## Crystals that contain copper: formation energy, density and volume per atom

The table lists the formation energy, density and volume per atom of 15 crystals that contain copper, calculated with PBEsol in GPAW 26.7.0.

```
crystal                formation energy (eV/atom)  density (g/cm³)  volume per atom (Å³)
CoCuAg (Imm2)                                0.36              9.8                  13.0
AlCu6Pb (Pmm2)                               0.01              9.4                  13.5
In2Ni3Cu (P-6m2)                            -0.06              8.4                  15.4
Al5Cu (P4/mmm)                              -0.06              3.6                  15.2
Cu9Pt2Rh (P4/mmm)                           -0.06             12.0                  12.3
Al4CuAg (Cmme)                              -0.07              4.8                  16.0
InCuAsCl (R3m)                              -0.22              4.9                  24.6
Cu2PdSn (Pmn2_1)                            -0.24             10.1                  14.5
TlCu2S2 (I4/mmm)                            -0.28              7.2                  18.3
MgCuSb (half-Heusler)                       -0.30              6.0                  19.5
K3Cu3P2 (R-3m)                              -0.31              3.4                  22.5
CuAgCl2 (P-4m2)                             -0.41              4.6                  21.7
Ti3Ta2CuRu4 (P4mm)                          -0.46             11.1                  14.6
SrMgCuAs2 (P3m1)                            -0.62              4.8                  22.3
Sc2Cu2SeS3 (C2)                             -1.12              3.9                  21.1
```

The largest volume per atom belongs to InCuAsCl and the smallest volume per atom to Cu9Pt2Rh. Volume per atom and density mostly move in opposite directions in this set. Compare InCuAsCl and Al5Cu: volume per atom 24.6 Å³ and 15.2 Å³, density 4.9 g/cm³ and 3.6 g/cm³. Despite the larger volume per atom, InCuAsCl has the higher density. Mean atomic mass: 72 u for InCuAsCl, 33 u for Al5Cu. This difference is large enough that InCuAsCl is denser even though its volume per atom is larger. In2Ni3Cu and Al5Cu are close in volume per atom, at 15.4 Å³ and 15.2 Å³, yet their density differs markedly, 8.4 g/cm³ for In2Ni3Cu and 3.6 g/cm³ for Al5Cu.

Calculations of this kind say nothing about synthesisability. Some of the crystals listed are known only on paper.